Calculated values of surface energy and mean nearest-neighbour distance for films with (100) faces

Using UPET, PET-OMat-S calculations were carried out for 18 films with (100) faces. The table holds their calculated surface energy and mean nearest-neighbour distance.

| crystal | crystal structure | film | surface energy (J/m²) | mean nearest-neighbour distance (Å) |
|---|---|---|---|---|
| CsRb4Ca2As3(100) | I4/mmm | 5.5 Å | 0.17 | 3.29 |
| Ba2Bi(100) | I4/mmm | 10.4 Å | 0.25 | 3.58 |
| NbVO4(100) | Imm2 | 4.0 Å | 0.35 | 1.87 |
| CuSbS2(100) | Pnma | 15.0 Å | 0.37 | 2.36 |
| AlGa2Sb2As(100) | Imm2 | 6.4 Å | 0.53 | 2.59 |
| Cu2As(100) | P4/nmm | 5.6 Å | 0.84 | 2.39 |
| Ge5C(100) | Imm2 | 5.7 Å | 0.86 | 2.15 |
| NiCuAgSn(100) | Pmn2_1 | 6.7 Å | 0.90 | 2.65 |
| FePdSi2(100) | P2_1 | 13.9 Å | 1.07 | 2.36 |
| HfNiSiGe(100) | Pmn2_1 | 5.8 Å | 1.25 | 2.44 |
| NiRuGe2(100) | Pmn2_1 | 7.9 Å | 1.41 | 2.39 |
| NiPdGe(100) | P4/nmm | 7.2 Å | 1.44 | 2.41 |
| Rh2SiGe(100) | Pmn2_1 | 4.8 Å | 1.50 | 2.40 |
| TiAl3(100) | I4/mmm | 3.8 Å | 1.64 | 2.66 |
| CoCu4(100) | C2/m | 7.3 Å | 1.79 | 2.49 |
| Zr3HfN4(100) | Imm2 | 4.7 Å | 1.99 | 2.10 |
| FeNi4Pd2(100) | C2/m | 12.7 Å | 2.02 | 2.49 |
| Mn2Fe3(100) | C2/m | 5.7 Å | 2.73 | 2.38 |

The highest surface energy in the table belonged to Mn2Fe3(100) (2.73 J/m²), the lowest to CsRb4Ca2As3(100) (0.17 J/m²). The surface energy and the mean nearest-neighbour distance showed no evident connection across these crystals.